Table 1 gives calculated values of band gap, elastic constant C12 and elastic constant C11 for 10 crystals of space group I-42m that contain sulfur. The calculations used PBEsol and were run in GPAW 26.7.0. Mean atomic masses are fixed by the composition. They do not depend on the calculations.

```
crystal,band gap (eV),C12 (GPa),mean atomic mass (u),C11 (GPa)
InCd2CuS4,0.264,60.1,66.4,84
CdAg2SiS4,0.923,62.2,60.6,85
BeAg2SnS4,0.242,61.8,59.0,84
Zn2GaCuS4,1.235,69.2,49.0,112
Na2CdSiS4,1.800,41.5,39.3,51
SrLi2GeS4,1.962,29.9,37.8,88
Li2CdSiS4,2.532,46.7,35.3,69
Be2GaCuS4,2.039,69.8,34.9,134
Mg2AlCuS4,2.043,61.9,33.4,88
KNa2PS4,2.450,15.8,30.5,54
```

Where the elastic constant C12 is higher, the elastic constant C11 is usually higher as well. One exception concerns InCd2CuS4 and SrLi2GeS4. Of the two, InCd2CuS4 has the higher elastic constant C12, at 60.1 GPa compared with 29.9 GPa. Its elastic constant C11 of 84 GPa is nevertheless lower than the 88 GPa found for SrLi2GeS4. At 134 GPa, the elastic constant C11 of Be2GaCuS4 is the highest in the set. At 51 GPa, that of Na2CdSiS4 is the lowest. Averaged over the 4 crystals that contain copper, the elastic constant C11 is 104 GPa. For the rest of the table the mean is 72 GPa.